### Films that contain tin: mean nearest-neighbour distance, surface energy and work function

We calculate the mean nearest-neighbour distance, surface energy and work function of 11 films that contain tin with LDA in SIESTA 5.4.2 and collect the values in the table below.

| crystal | crystal structure | film | mean nearest-neighbour distance (Å) | surface energy (J/m²) | work function (eV) |
|---|---|---|---|---|---|
| Ni3Sn4(001) | C2/m | 5.1 Å | 2.51 | 1.3 | 4.46 |
| CuSn(10-10) | NiAs type | 14.3 Å | 2.54 | 1.2 | 4.39 |
| Sc2Ni2Sn(100) | P4/mbm | 10.5 Å | 2.53 | 1.9 | 2.94 |
| Hf4ZnSn(010) | C2/m | 7.3 Å | 2.85 | 2.2 | 3.53 |
| ZnSnN2(11-20) | P-6m2 | 3.6 Å | 2.03 | 1.3 | 4.74 |
| GeSnSb2(110) | I-42d | 5.7 Å | 2.74 | 0.4 | 4.59 |
| GeSn2C(11-20) | P3m1 | 5.9 Å | 2.18 | 0.6 | 4.25 |
| CuAuSn(001) | I4/mmm | 12.8 Å | 2.68 | 1.0 | 4.71 |
| Zr2AuIrSn2(11-20) | R3m | 9.0 Å | 2.66 | 2.1 | 4.16 |
| Zn2Ni3Sn2(001) | C2/m | 14.1 Å | 2.41 | 1.8 | 4.21 |
| Cu2AuSn3(110) | C2/m | 8.2 Å | 2.59 | 1.2 | 4.53 |

A higher surface energy tends to go with a smaller work function. ZnSnN2(11-20) and GeSn2C(11-20) go against this tendency: ZnSnN2(11-20) has the higher surface energy (1.3 J/m² against 0.6 J/m²), yet its work function is larger (4.74 eV against 4.25 eV). Of all entries, ZnSnN2(11-20) reaches the largest work function (4.74 eV), while Sc2Ni2Sn(100) stays at the smallest (2.94 eV).